Table of defect formation energy, density of states near the Fermi level, outward shift of the neighbours and maximum shift of a host atom for gold vacancies

Here you'll find 13 gold vacancies. For each, the defect formation energy, density of states near the Fermi level, outward shift of the neighbours and maximum shift of a host atom were calculated with r2SCAN in VASP.

| crystal | crystal structure | defect | defect formation energy (eV) | DOS within 0.4 eV of the Fermi level (states/eV per atom) | mean outward shift of neighbours (Å) | max. shift of a host atom (Å) |
|---|---|---|---|---|---|---|
| Zr3Au | Pm-3n | Au vacancy, cell of 31 atoms | 2.9 | 0.998 | 0.043 | 0.044 |
| Ti3Au | Pm-3n | Au vacancy, cell of 31 atoms | 4.5 | 1.080 | 0.029 | 0.031 |
| MgAu | CsCl type | Au vacancy, cell of 31 atoms | -0.2 | 0.268 | -0.026 | 0.026 |
| Ag2AuSn | P4/mmm | Au vacancy, cell of 31 atoms | 0.6 | 0.313 | -0.033 | 0.036 |
| AuPt | R-3m | Au vacancy, cell of 31 atoms | 0.6 | 0.678 | -0.060 | 0.087 |
| CuAu3 | Cu3Au type | Au vacancy, cell of 31 atoms | 0.6 | 0.262 | -0.061 | 0.096 |
| CuAu7 | Fm-3m | Au vacancy (next to 12 Au), cell of 31 atoms | 0.2 | 0.268 | -0.065 | 0.065 |
| Al2Au | antifluorite | Au vacancy, cell of 23 atoms | 3.4 | 0.298 | -0.092 | 0.092 |
| YAuSn | P6_3mc | Au vacancy, cell of 35 atoms | 1.6 | 0.152 | -0.095 | 0.137 |
| BaAu2 | P6/mmm | Au vacancy, cell of 35 atoms | -0.3 | 0.310 | -0.098 | 0.098 |
| Li2AuGe | F-43m | Au vacancy, cell of 31 atoms | 1.9 | 0.267 | -0.117 | 0.248 |
| YAuPb | half-Heusler | Au vacancy, cell of 23 atoms | 1.6 | 0.183 | -0.121 | 0.161 |
| Ga2InAu2 | P6_3/mmc | Au vacancy, cell of 29 atoms | 1.4 | 0.351 | -0.171 | 0.320 |

In most cases, the crystals with a larger outward shift of the neighbours show a smaller maximum shift of a host atom. The Au vacancy in Zr3Au doesn't follow this tendency: its outward shift of the neighbours is larger than that of the Au vacancy in MgAu (0.043 Å against -0.026 Å), yet its maximum shift of a host atom is larger (0.044 Å against 0.026 Å). The outward shift of the neighbours ranges from -0.171 Å for the Au vacancy in Ga2InAu2 up to 0.043 Å for the Au vacancy in Zr3Au.

The defects are neutral, and their energies are for atoms exchanged with the pure elements.